## Crystals that contain aluminium: calculated density, band gap and volume per atom

For 11 crystals that contain aluminium, we calculated the density, band gap and volume per atom with revPBE+D3(BJ), using GPAW. The results are collected in the table below. The column for the mean atomic mass is derived from the formula rather than from the calculations.

```
crystal	structure	mean atomic mass (u)	density (g/cm³)	band gap (eV)	volume per atom (Å³)
AlGaBiSb	P3m1	106.86	5.929	0.0	29.9
AlCu	P4/mmm	45.26	5.976	0.0	12.6
AlGaBi2	P3m1	128.67	6.776	0.0	31.5
GaAlSb2	P3m1	85.06	4.965	0.4	28.4
AlInSbAs	Pmm2	84.62	5.016	0.4	28.0
AlInSbP	Pmm2	73.63	4.621	0.4	26.5
Al2SeS	P-6m2	41.25	3.081	1.2	22.2
Al4SeS3	P3m1	35.38	2.728	1.2	21.5
AlGaH6	Imma	12.84	1.795	1.3	11.9
Al2GaP3	P3m1	36.10	2.981	1.6	20.1
MgAl2C2	P-3m1	20.46	3.059	1.7	11.1
```

The largest volume per atom in the table belongs to AlGaBi2 (31.5 Å³), and the smallest to MgAl2C2 (11.1 Å³). A higher mean atomic mass is mostly accompanied by a larger volume per atom in this set, though not in every case.

AlCu runs against this trend. Its mean atomic mass is higher than that of Al4SeS3 (45.26 u against 35.38 u), yet its volume per atom is smaller (12.6 Å³ against 21.5 Å³). The 4 crystals that contain antimony have a mean volume per atom of 28.2 Å³, the others one of 18.7 Å³.